Here we collect the minimum direct gap and Poisson's ratio of 14 crystals of two elements. The values come from calculations with PBE+D3(BJ), run in GPAW 26.7.0.

\begin{tabular}{lrr}
\hline
crystal & minimum direct gap (eV) & Poisson's ratio \\
\hline
HfS2 (Pa-3) & 0.664 & 0.341 \\
BaCl2 (Pnma) & 5.042 & 0.329 \\
PbO (P4/nmm) & 2.209 & 0.315 \\
ZnSe (zinc blende) & 1.335 & 0.313 \\
ZnTe (zinc blende) & 1.331 & 0.298 \\
HfS2 (I-42d) & 2.272 & 0.283 \\
In2S3 (P-3m1) & 1.094 & 0.279 \\
MgI2 (R-3m) & 3.680 & 0.253 \\
GaAs (zinc blende) & 0.394 & 0.252 \\
GaS (R-3m) & 1.433 & 0.247 \\
Bi2S3 (R-3m) & 0.525 & 0.237 \\
LiI (rock salt) & 4.596 & 0.223 \\
HfSe2 (CdI2 type) & 1.366 & 0.204 \\
MoS2 (R3m) & 1.752 & 0.204 \\
\hline
\end{tabular}

The minimum direct gap and the Poisson's ratio show no clear relation in this table.